# Calculated mean nearest-neighbour distance and surface energy for films with (010) faces that contain sulfur

For 13 films with (010) faces that contain sulfur, the mean nearest-neighbour distance and surface energy were calculated with SevenNet-l3i5 in SevenNet 0.13.0 and collected in the table below.

| crystal | crystal structure | film | mean nearest-neighbour distance (Å) | surface energy (J/m²) |
|---|---|---|---|---|
| Mg2SnS3(010) | Immm | 11.0 Å | 2.5867 | 0.111 |
| ZnCu2GeSe2S2(010) | Pmn2_1 | 13.2 Å | 2.3105 | 0.112 |
| CaCdS2O8(010) | Amm2 | 6.9 Å | 1.6259 | 0.177 |
| Ag2GeTeS2(010) | Imm2 | 17.8 Å | 2.4139 | 0.188 |
| Pb5Se4S(010) | Immm | 9.3 Å | 2.9954 | 0.214 |
| ZnHg2Se2S(010) | Cm | 6.3 Å | 2.4564 | 0.216 |
| Zn5TeSe3S(010) | Imm2 | 4.0 Å | 2.3917 | 0.245 |
| Cd4Se3S(010) | Cm | 8.7 Å | 2.5800 | 0.246 |
| Zn4Te2SeS(010) | Cm | 8.3 Å | 2.4258 | 0.248 |
| Mg2TeS(010) | Cm | 8.7 Å | 2.5073 | 0.320 |
| FeSbS(010) | P2_1/c | 5.8 Å | 2.3148 | 0.712 |
| La2S2O(010) | Pnma | 6.1 Å | 2.5164 | 0.814 |
| FeAsS(010) | P2_1/c | 5.6 Å | 2.2512 | 1.015 |

The highest surface energy was calculated for FeAsS(010), at 1.015 J/m², and the lowest surface energy for Mg2SnS3(010), at 0.111 J/m². The surface energy of a crystal here gave no useful indication of its mean nearest-neighbour distance. Averaged over the 6 crystals that contain selenium, the surface energy was 0.213 J/m², and over the rest 0.477 J/m².